Band gap and ionisation energy calculated for films with (010) faces

The following table reports calculated band gap and ionisation energy for 15 films with (010) faces, obtained with HSE06@PBE in GPAW 26.7.0. Structural relaxation had been carried out separately with PBEsol before the properties were computed.

| crystal | crystal structure | film | band gap (eV) | ionisation energy (eV) |
|---|---|---|---|---|
| YNbO4(010) | C2/c | 16.4 Å | 5.3 | 8.316 |
| LaSbO4(010) | Pbcn | 12.9 Å | 4.4 | 6.499 |
| HfSiO4(010) | Cmmm | 6.5 Å | 4.0 | 8.627 |
| MgZn3O4(010) | Cm | 4.9 Å | 3.6 | 7.283 |
| ZrO2(010) | P2_1/c | 7.8 Å | 3.5 | 4.824 |
| HfO2(010) | P2_1/c | 7.7 Å | 3.3 | 4.937 |
| Pb3C3S2O7(010) | – | 8 Å, S at the surface | 3.3 | 6.286 |
| Li3AuS2(010) | Ibam | 5.6 Å | 3.1 | 4.785 |
| Ga2Se3(010) | Cc | 17.5 Å | 2.1 | 5.899 |
| Al2GaIn2P5(010) | Cm | 7.9 Å | 2.1 | 5.949 |
| Pb5SeS4(010) | Immm | 5.9 Å | 2.0 | 4.639 |
| GeSnS2(010) | Cm | 3.9 Å | 1.8 | 5.343 |
| Ag2Se(010) | Cmcm | 15.5 Å | 1.6 | 5.819 |
| Si3Ge(010) | Imm2 | 19.2 Å, H-capped | 1.1 | 4.658 |
| Ge4SnTe5(010) | Cm | 6.3 Å | 0.6 | 4.773 |

The ionisation energy and the band gap are positively correlated: where the ionisation energy is higher, the band gap is usually larger too. For Al2GaIn2P5(010) and ZrO2(010) the trend is reversed: Al2GaIn2P5(010) has the higher ionisation energy of the two (5.949 eV against 4.824 eV), while its band gap is smaller (2.1 eV against 3.5 eV). Values of the band gap span the interval between 0.6 eV, found for Ge4SnTe5(010), and 5.3 eV, found for YNbO4(010). Although the ionisation energy is almost identical for ZrO2(010) (4.824 eV) and Ge4SnTe5(010) (4.773 eV), the band gap differs markedly, at 3.5 eV and 0.6 eV, respectively.